### Calculated shear modulus and volume per atom for crystals that contain sulfur

For 19 crystals that contain sulfur, we calculated the shear modulus and volume per atom with PBE in VASP 6.6.1, and the results are collected below. Unlike the other columns, the mean atomic mass comes straight from the formula rather than from the calculations.

| crystal | mean atomic mass (u) | shear modulus (GPa) | volume per atom (Å³) |
|---|---|---|---|
| CaBe2CS (P3m1) | 20 | 69 | 12.96 |
| ZnBe3Se3S (R3m) | 45 | 46 | 18.07 |
| Mg4Al6SO12 (I-43m) | 21 | 42 | 13.92 |
| LaHS (P4/nmm) | 57 | 40 | 18.15 |
| MnS (rock salt) | 43 | 40 | 16.55 |
| Zn3BeS4 (P-43m) | 42 | 39 | 18.62 |
| Zn2SeS (P-4m2) | 60 | 30 | 21.84 |
| Ca3GeS (Pm-3m) | 45 | 27 | 29.12 |
| CdHgS2 (P4/mmm) | 94 | 24 | 21.26 |
| ScAgS2 (R3m) | 54 | 24 | 21.12 |
| Zn4CdTe2S3 (R3m) | 73 | 23 | 24.98 |
| ZnHgS2 (R3m) | 83 | 22 | 23.42 |
| Zn2Cd2SeS3 (Pm) | 66 | 21 | 23.90 |
| AlAgSeS (Cc) | 61 | 20 | 23.35 |
| TaAgS3 (R3c) | 77 | 18 | 20.66 |
| CdHg2S3 (P3m1) | 102 | 16 | 26.72 |
| CdHg4S5 (I-4m2) | 108 | 16 | 26.84 |
| InS (Pnnm) | 73 | 15 | 26.11 |
| NbAg3S4 (P-43m) | 68 | 12 | 28.18 |

The shear modulus is highest for CaBe2CS and lowest for NbAg3S4, at 69 GPa and 12 GPa respectively. The mean atomic mass and the shear modulus run roughly against each other in this table, in that a higher mean atomic mass usually comes with a lower shear modulus. This does not hold for CdHgS2 and NbAg3S4. The mean atomic mass of CdHgS2 is higher (94 u against 68 u), but its shear modulus of 24 GPa is higher than the 12 GPa of NbAg3S4. Of the crystals in the table, 3 contain beryllium. Their mean shear modulus is 51 GPa, while that of the others is 24 GPa.